Calculated mean nearest-neighbour distance and density of states near the Fermi level of sheets that contain hafnium

For 13 sheets that contain hafnium, we calculated mean nearest-neighbour distance and density of states near the Fermi level with PBEsol in GPAW. The results are in the table.

| crystal | mean nearest-neighbour distance (Å) | DOS within 0.2 eV of the Fermi level (states/eV per atom) |
|---|---|---|
| HfSnTe4 | 2.87 | 0.32 |
| HfNbTe4 | 2.81 | 0.57 |
| HfSnTe2Se2 | 2.73 | 0.25 |
| HfNbTeSe3 | 2.64 | 0.46 |
| HfPbPBr | 2.64 | 0.40 |
| HfMoTe2Se2 | 2.63 | 0.58 |
| Hf3NbSe8 | 2.62 | 0.37 |
| Hf2TeSe2S | 2.62 | 0.15 |
| Hf3TaSe8 | 2.62 | 0.34 |
| HfNbSe4 | 2.61 | 0.42 |
| HfVTe2Se2 | 2.60 | 0.51 |
| HfMo2TeSe5 | 2.56 | 0.26 |
| HfNbS4 | 2.48 | 0.37 |

Across the table, the mean nearest-neighbour distance ranges from 2.48 Å for HfNbS4 to 2.87 Å for HfSnTe4. There is no clear trend between mean nearest-neighbour distance and density of states near the Fermi level among these crystals. Compare HfMoTe2Se2 and Hf2TeSe2S. Their mean nearest-neighbour distance is almost the same, 2.63 Å and 2.62 Å, but the density of states near the Fermi level differs: 0.58 states/eV per atom against 0.15 states/eV per atom.